### Exercise: maximum zone-centre phonon frequency without LO shift, minimum optical phonon frequency and lattice parameter a of crystals of space group Pmmm that contain hydrogen

The maximum zone-centre phonon frequency without LO shift, minimum optical phonon frequency and lattice parameter a of 8 crystals of space group Pmmm that contain hydrogen are given below. These values come from calculations with PET-OMat-S in UPET. The mean atomic mass is not a calculated result. It follows directly from the chemical formula.

<table>
<tr><th>crystal</th><th>max. phonon at Γ, no LO shift (cm⁻¹)</th><th>min. optical phonon at Γ (cm⁻¹)</th><th>a (Å)</th><th>mean atomic mass (u)</th></tr>
<tr><td>Cs3NaH4</td><td>767.0</td><td>-324.95</td><td>4.211</td><td>53</td></tr>
<tr><td>Rb3NaH4</td><td>792.1</td><td>-243.27</td><td>4.032</td><td>35</td></tr>
<tr><td>K3NaH4</td><td>814.4</td><td>-113.79</td><td>3.855</td><td>18</td></tr>
<tr><td>ScVH2</td><td>1434.8</td><td>166.21</td><td>2.926</td><td>24</td></tr>
<tr><td>ScCrH2</td><td>1442.3</td><td>161.08</td><td>2.966</td><td>25</td></tr>
<tr><td>NaZnHCl2</td><td>1471.0</td><td>-44.65</td><td>3.465</td><td>32</td></tr>
<tr><td>ScTaH2</td><td>1487.0</td><td>130.49</td><td>3.037</td><td>57</td></tr>
<tr><td>ScCoH2</td><td>1509.2</td><td>-43.76</td><td>2.860</td><td>26</td></tr>
</table>

The minimum optical phonon frequency and the lattice parameter a are roughly opposed here. A higher minimum optical phonon frequency generally comes with a smaller lattice parameter a. An example against the trend is ScCrH2 compared with ScCoH2. With 161.08 cm⁻¹ against -43.76 cm⁻¹, ScCrH2 has the higher minimum optical phonon frequency. Its lattice parameter a, however, is larger: 2.966 Å against 2.860 Å. Look at the column for the minimum optical phonon frequency. Its largest entry, 166.21 cm⁻¹, is that of ScVH2. Its smallest entry, -324.95 cm⁻¹, is that of Cs3NaH4. Look at the signs of the phonon frequencies in the table. A negative value marks an imaginary frequency. Such a frequency tells us that this form of the structure is not stable.